Formation energy, density and effective electron mass across crystals of space group P3m1

We collect here the formation energy, density and effective electron mass of 8 crystals of space group P3m1. PBEsol calculations in VASP provide every value.

| crystal | formation energy (eV/atom) | density (g/cm³) | electron mass (mₑ) |
|---|---|---|---|
| Ti3SiO8 | −2.995 | 1.859 | 1.3 |
| TiSi2GeO8 | −2.567 | 2.147 | 4.2 |
| GaAl3N4 | −1.292 | 4.013 | 0.3 |
| MgZn3Se2S2 | −0.877 | 4.249 | 0.1 |
| Li3Ag3I5Br | −0.847 | 5.715 | 0.4 |
| Zn5Cd3S8 | −0.712 | 4.502 | 0.2 |
| MgCd2Te3 | −0.525 | 5.153 | 0.1 |
| MgBeCd2Te4 | −0.409 | 5.156 | 0.1 |

- On the whole, the density grows with the formation energy: where the formation energy is higher, the density is mostly higher too.
- One exception involves MgCd2Te3 and Li3Ag3I5Br. Although MgCd2Te3 has the higher formation energy, with −0.525 eV/atom against −0.847 eV/atom, its density of 5.153 g/cm³ is lower than that of Li3Ag3I5Br, 5.715 g/cm³.
- Of all entries, Li3Ag3I5Br shows the highest density (5.715 g/cm³), while Ti3SiO8 shows the lowest (1.859 g/cm³).